## The densities of states near the Fermi level of crystals that contain titanium

VASP was used with LDA to calculate the densities of states near the Fermi level of 9 crystals that contain titanium. The table gives the results. Relaxation of the structures was done first, with PBEsol. Unlike the other columns, the mean atomic mass is fixed by the formula. It was not calculated.

| crystal | structure | mean atomic mass (u) | DOS within 0.2 eV of the Fermi level (states/eV per atom) |
|---|---|---|---|
| TiCo4Ge | P-6m2 | 59 | 1.04 |
| LaTiGa4 | P6/mmm | 78 | 0.66 |
| Ti3MoSi3Ge | Pmm2 | 50 | 0.63 |
| SrHfTi2O6 | P4/mmm | 46 | 0.45 |
| ZrTiSi2 | Pmmn | 49 | 0.42 |
| TiIrSi4 | R-3m | 59 | 0.38 |
| TiVSi2Ge2 | F222 | 50 | 0.35 |
| MgTiH3 | Cmcm | 15 | 0.34 |
| CaTiB4C4 | P4/m | 18 | 0.14 |

The mean atomic mass tends to follow the density of states near the Fermi level. It is mostly higher where the density of states near the Fermi level is higher. SrHfTi2O6 is an exception. Its density of states near the Fermi level is higher than that of TiVSi2Ge2, 0.45 states/eV per atom against 0.35 states/eV per atom. Yet its mean atomic mass is lower, 46 u against 50 u. The density of states near the Fermi level is highest for TiCo4Ge and lowest for CaTiB4C4. The values are 1.04 states/eV per atom and 0.14 states/eV per atom. The crystals that contain germanium number 3. They have a mean density of states near the Fermi level of 0.67 states/eV per atom. For the rest it is 0.40 states/eV per atom.